The densities of crystals that contain cadmium as calculated

This table holds calculated densities for 11 crystals that contain cadmium. I ran the calculations in LAMMPS at the Stillinger-Weber level. The column with the mean atomic mass is taken from the formula, not from the calculations.

```
crystal           mean atomic mass (u)  density (g/cm³)
ZnCd3S4 (P-43m)                  66.36            4.681
Zn2Cd5S7 (R3m)                   65.52            4.681
ZnCd3Se2S2 (Cm)                  78.08            5.205
ZnCd3Se3S (Cm)                   83.95            5.446
Zn4CdTe4S (Imm2)                 91.64            5.526
Cd4Se3S (P-4m2)                  89.83            5.535
ZnCd3Te3S (Amm2)                102.18            5.674
Cd7HgTe8 (Cm)                   125.52            6.140
CdHgS2 (F-43m)                   94.28            6.266
CdHgTeSe (R3m)                  129.89            7.032
Cd2Hg5Te7 (R3m)                 151.50            7.447
```

For the crystals that contain sulfur, 8 in all, the density averages 5.377 g/cm³, while the others average 6.873 g/cm³. The density tends to grow with the mean atomic mass, with some exceptions. The tendency does not hold for Zn4CdTe4S and Cd4Se3S. The mean atomic mass of Zn4CdTe4S is higher (91.64 u against 89.83 u), but its density (5.526 g/cm³) is lower than that of Cd4Se3S (5.535 g/cm³).